### Computed surface energy and electron affinity of films that contain gallium

The table lists surface energy and electron affinity for 8 films that contain gallium. I calculated all values with r2SCAN in VASP.

```
crystal             crystal structure    film  surface energy (J/m²)  electron affinity (eV)
LuGaO3(11-20)                     R3c   8.1 Å                   1.38                   3.584
GaAlAs2(010)                       Cm   6.0 Å                   0.75                   4.413
Al2GaSb2As(100)                  Imm2   8.6 Å                   0.63                   4.019
Ga6Sb2AsP3(100)                    C2  18.4 Å                   0.62                   4.059
Ga2InSbAs2(100)                  Imm2   6.3 Å                   0.58                   4.521
AlGa2In2Sb5(11-20)                R3m   6.8 Å                   0.52                   4.542
Ga2SbAs(11-20)                   P3m1   8.3 Å                   0.47                   3.833
Ga3In2Sb5(100)                   Imm2   4.4 Å                   0.42                   3.813
```

- The surface energy is highest for LuGaO3(11-20), with 1.38 J/m², and lowest for Ga3In2Sb5(100), with 0.42 J/m².
- The electron affinity and the surface energy show no clear connection here.
- Mean surface energy: 0.51 J/m² for the 3 crystals that contain indium, 0.77 J/m² for the rest.